### Table of change in volume per atom, distance to the site's neighbours and maximum gap near the Fermi level for point defects in crystals that contain boron

We calculated the change in volume per atom, distance to the site's neighbours and maximum gap near the Fermi level of 11 point defects in crystals that contain boron with PBE, using VASP 6.6.1. The results are listed below.

| crystal | crystal structure | defect | change in volume (%) | mean distance to neighbours (Å) | max. gap near the Fermi level (eV) |
|---|---|---|---|---|---|
| Ca3BN3 | P4/mmm | C-doped, cell of 28 atoms | -0.083 | 1.4294 | 1.160 |
| Al3B2As3P2 | R3m | C-doped, cell of 30 atoms | -3.725 | 1.5717 | 0.693 |
| BN | I-4m2 | O-doped, −2% biaxial strain in the (001) plane, cell of 32 atoms | 0.591 | 1.6458 | 3.618 |
| B6As | R-3m | 8.33% C | -0.786 | 1.7892 | 2.451 |
| AlB2N3 | Imm2 | S-doped, cell of 30 atoms | 4.622 | 1.8794 | 2.260 |
| B2PN | P-4m2 | 25% S | -0.501 | 1.9321 | 0.497 |
| BAs | wurtzite | P-doped, cell of 36 atoms | -0.943 | 1.9965 | 1.133 |
| B4P3N | P-43m | Se-doped, cell of 32 atoms | 1.519 | 2.0700 | 0.703 |
| BP | R-3m | 12.5% Ge | 2.485 | 2.1048 | 0.343 |
| GaB4P5 | Cm | Se-doped, cell of 30 atoms | 1.388 | 2.1806 | 0.420 |
| GaBP2 | R3m | 25% Si, +1% biaxial strain in the (0001) plane | 1.814 | 2.2871 | 0.255 |

Compared pair by pair, the crystal whose distance to the site's neighbours is larger usually has the smaller maximum gap near the Fermi level. The tendency does not hold for S-doped AlB2N3 and C-doped Al3B2As3P2. Although S-doped AlB2N3 has a larger distance to the site's neighbours (1.8794 Å against 1.5717 Å), its maximum gap near the Fermi level of 2.260 eV is larger than the 0.693 eV of C-doped Al3B2As3P2.